**Calculation results for crystals of space group P-62m, density of states near the Fermi level, product of resistivity and mean free path and Drude plasma energy**

The table lists the density of states near the Fermi level, product of resistivity and mean free path and Drude plasma energy of 19 crystals of space group P-62m. All values were calculated with PBEsol in the unnamed plane-wave code.

| crystal | DOS within 0.2 eV of the Fermi level (states/eV per atom) | resistivity × mean free path (×10⁻¹⁶ Ω m²) | Drude plasma energy (eV) |
|---|---|---|---|
| Pt5Mo | 1.184 | 9.460 | 3.960 |
| CoRu2 | 1.177 | 8.252 | 4.610 |
| NiRu2 | 1.147 | 7.093 | 4.700 |
| Rh5Mo | 1.115 | 7.415 | 5.295 |
| ScTi5 | 1.004 | 17.271 | 2.917 |
| ScHf5 | 0.653 | 17.892 | 3.345 |
| Ta2MoN3 | 0.599 | 10.226 | 4.426 |
| TaC | 0.588 | 14.472 | 3.023 |
| TaMo2N3 | 0.527 | 8.157 | 5.481 |
| Ta2WN3 | 0.489 | 11.819 | 4.464 |
| Ta2RuN3 | 0.410 | 14.653 | 4.038 |
| TaAs | 0.363 | 26.231 | 2.613 |
| AlAu5 | 0.294 | 10.184 | 7.440 |
| AlCu5 | 0.291 | 8.072 | 7.905 |
| Ta2VN3 | 0.203 | 25.139 | 2.939 |
| TiO | 0.152 | 47.045 | 2.053 |
| NbN | 0.145 | 30.674 | 3.138 |
| Ta2NbN3 | 0.126 | 32.759 | 3.204 |
| TaN | 0.095 | 34.352 | 3.266 |

In density of states near the Fermi level, Pt5Mo leads the table with 1.184 states/eV per atom. TaN comes last with 0.095 states/eV per atom. Crystals with a higher density of states near the Fermi level mostly have a smaller product of resistivity and mean free path.

ScTi5 and AlCu5 break the tendency. With 1.004 states/eV per atom, the density of states near the Fermi level of ScTi5 is higher than the 0.291 states/eV per atom of AlCu5. Its product of resistivity and mean free path, 17.271 ×10⁻¹⁶ Ω m², is larger than the 8.072 ×10⁻¹⁶ Ω m² of AlCu5. 3 crystals in the table contain ruthenium. Their mean density of states near the Fermi level is 0.911 states/eV per atom. The others average 0.489 states/eV per atom.